# Overview of the calculated ionisation energy and electron affinity of films that contain tin

Listed below are the ionisation energy and electron affinity of 10 films that contain tin, as calculated with optB86b-vdW in VASP. Prior to these calculations, the structures were relaxed with r2SCAN.

| crystal | crystal structure | film | ionisation energy (eV) | electron affinity (eV) |
|---|---|---|---|---|
| IrSnSe(100) | P2_1/c | 11.8 Å | 4.41 | 4.232 |
| Mg2SnS3(10-10) | P-3m1 | 13.1 Å | 4.44 | 3.426 |
| Sn2Pb3S5(010) | C2/m | 11.7 Å | 4.50 | 3.304 |
| Si3GeSn2(100) | Imm2 | 8.2 Å, H-capped | 4.54 | 3.897 |
| Ge3Sn(11-20) | R3m | 8.3 Å, H-capped | 4.54 | 3.832 |
| Sn3TeSeS(11-20) | P3m1 | 8.5 Å | 4.66 | 3.849 |
| SnPb2Se3(100) | I4/mmm | 4.3 Å | 4.88 | 3.590 |
| Si2GeSnC2(010) | Cm | 6.9 Å | 4.88 | 4.652 |
| GeSn2Te2Se(11-20) | P3m1 | 6.4 Å | 4.91 | 4.319 |
| SiGeSn(11-20) | P3m1 | 4.2 Å, H-capped | 5.04 | 3.192 |

A clear correlation between ionisation energy and electron affinity is not found in the present data. Averaged over the 3 crystals that contain sulfur, the ionisation energy is 4.53 eV. For the other crystals, the average is 4.74 eV.